**Computed substitution energy, change in volume per atom and gap between filled and empty levels of calcium-doped crystals**

The table lists 9 calcium-doped crystals with their substitution energy, change in volume per atom and gap between filled and empty levels. We calculated these values with HSE06, using the unnamed plane-wave code.

| crystal | crystal structure | defect | substitution energy (eV) | change in volume (%) | gap between filled and empty levels (eV) |
|---|---|---|---|---|---|
| Cu2ZnSnS4 | I-42m | Ca-doped, cell of 32 atoms | −0.417 | 1.493 | 0.000 |
| BaTiO3 | R3m | Ca-doped, cell of 45 atoms | 0.221 | −1.356 | 4.057 |
| MgSe | wurtzite | Ca-doped, cell of 36 atoms | −0.867 | 1.683 | 3.598 |
| BaO | NiAs type | Ca-doped, cell of 36 atoms | −0.083 | −1.716 | 3.841 |
| SrLu2O4 | Cmcm | Ca-doped, cell of 28 atoms | −0.151 | −1.232 | 4.747 |
| BaY2O4 | spinel | Ca-doped, cell of 56 atoms | −0.432 | −1.272 | 4.904 |
| YP5 | P2_1/m | Ca-doped, cell of 36 atoms | 1.886 | 0.439 | 0.000 |
| LiO | P6_3/mmc | Ca-doped, cell of 72 atoms | 1.497 | 3.587 | 0.000 |
| SnS | Pnma | Ca-doped, cell of 32 atoms | −3.126 | −0.806 | 1.379 |

At 3.587 %, Ca-doped LiO shows the largest change in volume per atom of the set. Ca-doped BaO shows the smallest, with −1.716 %. Crystals with a larger gap between filled and empty levels tend to have a smaller change in volume per atom. The trend is not strict. Compare Ca-doped MgSe with Ca-doped YP5. The gap between filled and empty levels is larger for Ca-doped MgSe (3.598 eV against 0.000 eV). The change in volume per atom is larger for Ca-doped MgSe (1.683 % against 0.439 %). We separate the 3 crystals that contain barium from the rest. Their mean change in volume per atom is −1.448 %, against 0.861 % for the others. All defects are neutral, and their energies are given for exchange of atoms with the pure elements.